For 19 crystals of space group R-3 that contain oxygen, the maximum atomic spin moments were calculated in VASP at the r2SCAN level and are listed below. Prior to the calculations, each structure was relaxed with PBE+U. Mean atomic mass in the table comes from the chemical formula, not from the calculations.

| crystal | mean atomic mass (u) | max. spin moment of an atom (μB) |
|---|---|---|
| RbV3O6F | 32 | 1.11 |
| ScCrB2O6 | 21 | 2.91 |
| Mn3CoO7 | 31 | 2.94 |
| Y4Cr3O12 | 37 | 2.13 |
| Ni7PbO12 | 41 | 1.54 |
| SrMn2Co2O8 | 34 | 2.59 |
| NaCr3Al4O12 | 24 | 2.57 |
| CaCr2P2O8 | 26 | 3.76 |
| Mn7HgO12 | 39 | 3.86 |
| Mn3Ni4AgO12 | 35 | 3.23 |
| CoAgBiO4 | 63 | 2.69 |
| MgMn3O7 | 27 | 2.93 |
| BaMn4Cr3O12 | 35 | 3.76 |
| Mn6WO12 | 37 | 3.85 |
| MnNiO3 | 32 | 2.83 |
| NiSnC2O6 | 30 | 1.72 |
| LiVC2O6 | 18 | 1.88 |
| Sr2Al6NiO12 | 28 | 1.69 |
| CoSnB2O6 | 30 | 2.73 |

Sorting by maximum atomic spin moment does not bring the mean atomic masses into any recognisable pattern.